### Crystals that contain strontium: bulk modulus, formation energy and shear modulus

Below are bulk modulus, formation energy and shear modulus for 20 crystals that contain strontium, as obtained from calculations with PBE in VASP.

\begin{tabular}{lrrr}
\hline
crystal & bulk modulus (GPa) & formation energy (eV/atom) & shear modulus (GPa) \\
\hline
Sr4H4Br3Cl (I4mm) & 31 & -1.47 & 18.3 \\
SrGa2Pd2 (I4/mmm) & 63 & -0.70 & 13.7 \\
SrMgTe4 (P2\_1/c) & 31 & -0.80 & 11.6 \\
BaSr3Cl4F4 (I4mm) & 45 & -3.26 & 20.6 \\
Sr3LiTaO6 (R-3c) & 93 & -2.84 & 47.1 \\
SrZrO3 (cubic perovskite) & 153 & -3.27 & 89.8 \\
Sr2ZrPbO6 (P4/mmm) & 132 & -2.44 & 71.7 \\
SrSi2 (I4\_1/amd) & 53 & -0.36 & 37.9 \\
SrSi2 (CdI2 type) & 55 & -0.36 & 33.6 \\
KSrCl3 (P4/mbm) & 21 & -2.27 & 8.8 \\
SrLi2MgP2O8 (P-3) & 89 & -2.65 & 52.8 \\
Sr2TiPbO6 (P4mm) & 80 & -2.38 & 42.1 \\
BaSrTiSnO6 (Pmmm) & 152 & -2.66 & 92.4 \\
BaSrLiReO6 (F-43m) & 89 & -2.34 & 45.6 \\
SrCo3O4 (Pm-3m) & 139 & -0.78 & 26.7 \\
Sr3LiNbO6 (R-3c) & 93 & -2.79 & 47.0 \\
Sr6BiSbN2 (Fm-3m) & 45 & -0.90 & 37.4 \\
Sr2ZrSnO6 (P4/mmm) & 149 & -2.74 & 87.8 \\
SrMgS2 (R-3m) & 59 & -1.72 & 33.0 \\
BaSrTi2O6 (Fm-3m) & 166 & -3.14 & 107.6 \\
\hline
\end{tabular}

Of all entries, BaSrTi2O6 shows the highest shear modulus (107.6 GPa) and KSrCl3 the lowest (8.8 GPa). A higher shear modulus mostly goes with a higher bulk modulus in this table. The tendency does not hold for Sr2TiPbO6 compared with SrCo3O4. With shear modulus values of 42.1 GPa and 26.7 GPa, their bulk moduli are 80 GPa and 139 GPa, so the bulk modulus of Sr2TiPbO6 is lower. Sr6BiSbN2 and SrGa2Pd2 also depart from the tendency. Sr6BiSbN2 has the higher shear modulus, 37.4 GPa compared with 13.7 GPa, but its bulk modulus of 45 GPa is lower than the 63 GPa of SrGa2Pd2. Separating the 3 crystals that contain zirconium from the others gives mean shear moduli of 83.1 GPa and 39.8 GPa, respectively.